Here are mean nearest-neighbour distance and density for 11 crystals that contain chromium. The calculations used PET-OMat-S and were carried out in UPET. The column of mean atomic mass comes from the chemical formula alone.

| crystal | mean nearest-neighbour distance (Å) | density (g/cm³) | mean atomic mass (u) |
|---|---|---|---|
| CrFeCu4Ge2 (R-3m) | 2.54 | 7.9 | 63.4 |
| KEuHfCrO6 (F-43m) | 2.12 | 6.8 | 51.8 |
| Cr3GeO8 (Pmmm) | 1.92 | 5.0 | 29.7 |
| CrRuB8 (P2/m) | 1.82 | 5.1 | 24.0 |
| SrCrO3 (cubic perovskite) | 2.10 | 5.4 | 37.5 |
| Cr4AlPbC2 (P-6m2) | 2.20 | 7.7 | 58.3 |
| CrSe (wurtzite) | 2.52 | 4.4 | 65.5 |
| CrPdO2 (R-3m) | 2.01 | 6.7 | 47.6 |
| CrOsSb3As (Pm) | 2.61 | 8.9 | 113.7 |
| CrCo2Pd3O6 (C2/m) | 1.95 | 7.4 | 48.8 |
| HfCr2CN2 (I4/mmm) | 2.05 | 8.6 | 53.8 |

The mean nearest-neighbour distance ranges from 1.82 Å for CrRuB8 to 2.61 Å for CrOsSb3As. Where the mean nearest-neighbour distance is larger, the mean atomic mass is usually higher too. Compare SrCrO3 with CrCo2Pd3O6. The mean nearest-neighbour distance of SrCrO3, 2.10 Å, is larger than the 1.95 Å of CrCo2Pd3O6. The mean atomic mass of SrCrO3, 37.5 u, is lower than the 48.8 u of CrCo2Pd3O6. This goes against the tendency.